This table covers 16 crystals that contain iron. Its columns give the density of states near the Fermi level, maximum atomic spin moment and Fermi velocity. The numbers come from BLYP calculations run in SIESTA. The crystal structures were relaxed before these calculations. This was done with another method, PBEsol. The average atomic mass is given for reference. It follows from the formula of each crystal.

```
crystal      structure  DOS within 0.2 eV of the Fermi level (states/eV per atom)  max. spin moment of an atom (μB)  mean atomic mass (u)  mean Fermi velocity (×10⁵ m/s)
V2MnFe          P4/mmm                                                        0.9                             0.776                  53.2                           2.610
TiFeSb    half-Heusler                                                        0.9                             1.149                  75.2                           2.108
AlFe2Co         P4/mmm                                                        0.9                             1.976                  49.4                           2.494
Fe3Ge       Cu3Au type                                                        0.7                             2.132                  60.0                           2.648
FeNi              R-3m                                                        0.8                             2.429                  57.3                           3.682
Fe3Si            Fm-3m                                                        0.7                             2.440                  48.9                           2.704
FeCoNi            I4mm                                                        1.1                             2.549                  57.8                           2.686
Fe2CoNi         P4/mmm                                                        1.2                             2.654                  57.3                           2.448
Fe3Pt       Cu3Au type                                                        1.1                             2.659                  90.7                           3.273
Fe2CoPt           Pmmm                                                        1.0                             2.673                  91.4                           3.059
Fe2NiPt           Pmmm                                                        0.6                             2.686                  91.4                           4.310
Fe2PdPt           Pmmm                                                        0.6                             2.864                 103.3                           4.481
FeCoNiPd          Pmmm                                                        0.7                             2.902                  70.0                           3.411
FeNiPd            Imm2                                                        0.7                             2.913                  73.7                           3.918
FeCoPt2           Pmmm                                                        1.0                             2.970                 126.2                           3.098
FeO          rock salt                                                        0.6                             3.600                  35.9                           3.077
```

Let us start with the maximum atomic spin moment. FeO has the largest maximum atomic spin moment in the table, at 3.600 μB. V2MnFe has the smallest, at 0.776 μB. There is a tendency in the table. Crystals with a higher Fermi velocity generally show a larger maximum atomic spin moment. It holds for most crystals, but not necessarily for all. The trend has exceptions, and FeNi and Fe2CoPt are one example. FeNi has a higher Fermi velocity than Fe2CoPt (3.682 ×10⁵ m/s versus 3.059 ×10⁵ m/s). Still, the maximum atomic spin moment of FeNi is smaller (2.429 μB versus 2.673 μB). The Fermi velocity hardly differs between V2MnFe (2.610 ×10⁵ m/s) and Fe3Ge (2.648 ×10⁵ m/s). The maximum atomic spin moment differs clearly: 0.776 μB for V2MnFe, 2.132 μB for Fe3Ge.